## On the volumes per atom of crystals that contain gadolinium

Calculations with PBE+U in VASP 6.6.1 were made for 10 crystals that contain gadolinium, and the volumes per atom obtained from them are listed below. Unlike the other columns, the mean atomic mass was not calculated but taken from the chemical formula.

| crystal | volume per atom (Å³) | mean atomic mass (u) |
|---|---|---|
| Gd5NiBi3 (P6_3/mcm) | 27.9 | 163.5 |
| Gd2TbPd (Pnma) | 28.7 | 145.0 |
| Gd6Ga8Rh7Sn8 (Fm-3m) | 20.0 | 109.4 |
| Sr4Gd3Cu3 (P6_3mc) | 32.8 | 101.3 |
| Gd3Si3Ge2 (P-62c) | 21.1 | 87.7 |
| Gd2Cu4SiGe3 (P4mm) | 17.1 | 81.5 |
| GdMn2GeC (Cmcm) | 14.6 | 70.4 |
| GdFeCo3B (P6/mmm) | 12.7 | 66.8 |
| LiGd4CuO7 (C2/m) | 13.9 | 62.4 |
| Gd2GaSbO7 (Imma) | 12.8 | 56.2 |

In most cases, a crystal with a larger volume per atom than another also had a higher mean atomic mass. An exception was found in Sr4Gd3Cu3 and Gd5NiBi3. Although the volume per atom was larger for Sr4Gd3Cu3 (32.8 Å³) than for Gd5NiBi3 (27.9 Å³), the mean atomic mass of Sr4Gd3Cu3 was lower: 101.3 u against 163.5 u. The values of the volume per atom spanned the range between GdFeCo3B, with 12.7 Å³, and Sr4Gd3Cu3, with 32.8 Å³.

Such calculations left open whether all these crystals could be made. Some of them had never existed except on paper.